**Survey of mean nearest-neighbour distance and minimum direct gap in crystals that contain caesium**

For this screening we calculated the mean nearest-neighbour distance and minimum direct gap of 9 crystals that contain caesium using MS2 as implemented in VASP, and the results are collected in the table.

```
crystal	structure	mean nearest-neighbour distance (Å)	minimum direct gap (eV)
CsCdCl3	cubic perovskite	2.851	2.8
CsCdBr3	cubic perovskite	3.001	1.6
CsLaS2	R-3m	3.073	3.0
Cs2HI	P4/mbm	3.299	3.5
CsLuS2	R-3m	2.889	3.0
CsPbCl3	cubic perovskite	3.068	2.2
Cs2PtGe2	P-3m1	2.806	0.4
CsI	CsCl type	3.995	4.6
Cs2AgBiBr6	Fm-3m	3.049	2.5
```

CsI stands out with the largest minimum direct gap in the table (4.6 eV), and Cs2PtGe2 has the smallest minimum direct gap (0.4 eV). As a rule, though not without exceptions, a crystal with a larger mean nearest-neighbour distance in this table also has a larger minimum direct gap.

Compare CsPbCl3 with CsLuS2: the mean nearest-neighbour distance is larger for CsPbCl3 (3.068 Å against 2.889 Å), while the minimum direct gap is smaller (2.2 eV against 3.0 eV). Take CsCdCl3 and Cs2PtGe2. Their mean nearest-neighbour distance is almost the same, 2.851 Å and 2.806 Å, but the minimum direct gap comes out clearly different, 2.8 eV and 0.4 eV.